This table summarises the density, formation energy and mean nearest-neighbour distance of 13 crystals of space group P-6m2. The values are not measured but were calculated with PBE in GPAW. It should be kept in mind that the mean atomic mass is determined by the formula, not by the calculations.

```
crystal     density (g/cm³)  formation energy (eV/atom)  mean nearest-neighbour distance (Å)  mean atomic mass (u)
AgSn2Bi2Sb            8.815                        0.14                                3.153                   148
Ba2ScAsC              4.438                       −0.07                                2.819                    81
Al3WN4                7.259                       −0.63                                2.067                    40
CuPt3                18.051                       −0.04                                2.695                   162
In6SiS                5.042                        0.12                                2.719                    94
Na2TaZnO4             5.130                       −1.79                                2.041                    45
HfWC2                13.713                       −0.15                                2.247                    97
SrCaO2                4.206                       −2.68                                2.491                    40
Li3BrCl2              2.542                       −1.72                                2.628                    29
Y2MgSiS6              3.051                       −1.29                                2.458                    42
BaYSiH                4.198                       −0.46                                2.628                    64
LaGePb                7.966                       −0.43                                3.051                   140
TaInS2                6.972                       −0.89                                2.585                    90
```

Crystals with a larger mean nearest-neighbour distance tend, on the whole, to have a higher formation energy as well. Li3BrCl2 departs from this tendency. Its mean nearest-neighbour distance is larger than that of HfWC2 (2.628 Å against 2.247 Å), yet its formation energy is lower (−1.72 eV/atom against −0.15 eV/atom). Another such case is that of SrCaO2 and Al3WN4. The mean nearest-neighbour distance of SrCaO2, 2.491 Å, is larger than that of Al3WN4, 2.067 Å, whereas the formation energy of SrCaO2 (−2.68 eV/atom) is lower than that of Al3WN4 (−0.63 eV/atom). AgSn2Bi2Sb stands at the upper end of the range, with a mean nearest-neighbour distance of 3.153 Å, and Na2TaZnO4 at the lower end, with 2.041 Å.